Transverse speed of sound and maximum zone-centre phonon frequency without LO shift of crystals that contain carbon

The table below covers 6 crystals that contain carbon. The transverse speed of sound and maximum zone-centre phonon frequency without LO shift in it were calculated with PBEsol, using the unnamed code.

```
crystal   structure  transverse speed of sound (km/s)  max. phonon at Γ, no LO shift (cm⁻¹)
Si4SnC5        P3m1                              5.97                                   920
ScGa3C3    P6_3/mmc                              4.69                                   694
ScIn3C3    P6_3/mmc                              3.33                                   641
TaNb2CN2       Amm2                              4.45                                   638
Hf3CN2        P-3m1                              3.68                                   611
ScTl3C3    P6_3/mmc                              2.09                                   533
```

- For transverse speed of sound, the two ends are Si4SnC5 at 5.97 km/s and ScTl3C3 at 2.09 km/s.
- If you sort by maximum zone-centre phonon frequency without LO shift, you'll see that the transverse speed of sound mostly goes up along with it, so a higher maximum zone-centre phonon frequency without LO shift tends to come with a higher transverse speed of sound.
- If you compare ScIn3C3 with TaNb2CN2, it goes against the trend. ScIn3C3 has the higher maximum zone-centre phonon frequency without LO shift (641 cm⁻¹ against 638 cm⁻¹), and still its transverse speed of sound (3.33 km/s) is lower than that of TaNb2CN2 (4.45 km/s).
- Take ScGa3C3 4.69 km/s, ScIn3C3 3.33 km/s, ScTl3C3 2.09 km/s. Only one element changes, down the group, and the transverse speed of sound drops step by step.